Each of the 6 films that contain gallium in this table has its band gap and electron affinity given, calculated with PBE in GPAW.

| crystal | crystal structure | film | band gap (eV) | electron affinity (eV) |
|---|---|---|---|---|
| Ga2O3(100) | C2/m | 18.2 Å | 1.891 | 5.26 |
| Ga2BAs3(100) | Imm2 | 3.8 Å | 1.394 | 3.80 |
| SrGaSiH(11-20) | P3m1 | 4.2 Å | 0.704 | 3.18 |
| AlGaSe3(010) | Cc | 13.7 Å | 1.451 | 4.54 |
| Ga2SiTe(11-20) | P3m1 | 8.3 Å | 0.920 | 3.98 |
| SrGa2H2(11-20) | P-3m1 | 4.4 Å | 0.309 | 3.16 |

The band gap ranges from 0.309 eV for SrGa2H2(11-20) up to 1.891 eV for Ga2O3(100). Crystals with a larger band gap mostly have a larger electron affinity too. Ga2BAs3(100) and Ga2SiTe(11-20) go against this. Ga2BAs3(100) has the larger band gap, 1.394 eV to 0.920 eV, while its electron affinity of 3.80 eV is smaller than the 3.98 eV of Ga2SiTe(11-20).